Using GPAW 26.7.0 with PBEsol+D3(BJ), I obtained the effective electron mass, effective hole mass and band gap of 7 crystals of space group Cm, listed in the table below. The crystal structures had been relaxed with r2SCAN+D3(BJ) before these calculations. The mean atomic mass follows from the formula alone and is not a result of the calculations.

```
crystal,mean atomic mass (u),electron mass (mₑ),hole mass (mₑ),band gap (eV)
GeSn2Se5S,81.89,0.341,0.9,0.34
Al8Te2Se3S3,50.26,0.447,0.7,1.03
GaSb3Te2SeS3,86.54,0.258,0.5,0.36
Ga8Te2Se3S3,71.63,0.162,0.3,0.86
Ga4Se3S,68.48,0.140,0.3,1.03
Bi3SbTe4S2,132.32,0.125,0.2,0.35
In8Te2Se3S3,94.18,0.088,0.2,0.35
```

For the series Al8Te2Se3S3 1.03 eV, Ga8Te2Se3S3 0.86 eV, In8Te2Se3S3 0.35 eV, in which a single element moves down its group, I find a band gap that decreases at each step. As a rule, though with some exceptions, I find a lower mean atomic mass for crystals whose band gap is larger. For Bi3SbTe4S2 and GeSn2Se5S, the trend is reversed: Bi3SbTe4S2 has the larger band gap of the two (0.35 eV and 0.34 eV), but the mean atomic mass of Bi3SbTe4S2 (132.32 u) is higher than that of GeSn2Se5S (81.89 u). With PBEsol+D3(BJ), calculated band gaps usually come out smaller than experiment.